### Table of volume per atom and formation energy for crystals of two elements

We calculated the volume per atom and formation energy of 9 crystals of two elements with LDA in VASP. The results are collected in the table below. Only the mean atomic mass does not come from the calculations. It is computed from the formula. LDA usually gives volumes slightly smaller than measured, and so densities slightly too high.

| crystal | structure | volume per atom (Å³) | mean atomic mass (u) | formation energy (eV/atom) |
|---|---|---|---|---|
| GeO2 | fluorite | 8.851 | 34.9 | −1.431 |
| BaSi6 | Cmcm | 19.338 | 43.7 | −0.161 |
| MoN | NiAs type | 9.659 | 55.0 | −0.568 |
| InS | R3m | 24.937 | 73.4 | −0.599 |
| AgSe | Cccm | 24.004 | 93.4 | 0.030 |
| Ru5Mo3 | R32 | 14.101 | 99.2 | 0.146 |
| W3Mo | Fm-3m | 15.414 | 161.9 | −0.009 |
| Hf4W3 | Imm2 | 18.100 | 180.8 | 0.279 |
| Ta3W5 | Pmmm | 16.053 | 182.8 | −0.092 |

The largest volume per atom in the table belongs to InS (24.937 Å³), and the smallest to GeO2 (8.851 Å³). There is no clear trend linking the volume per atom to the mean atomic mass in this set of crystals. If we take the 3 crystals that contain molybdenum, their average volume per atom is 13.058 Å³. The remaining crystals average 18.547 Å³.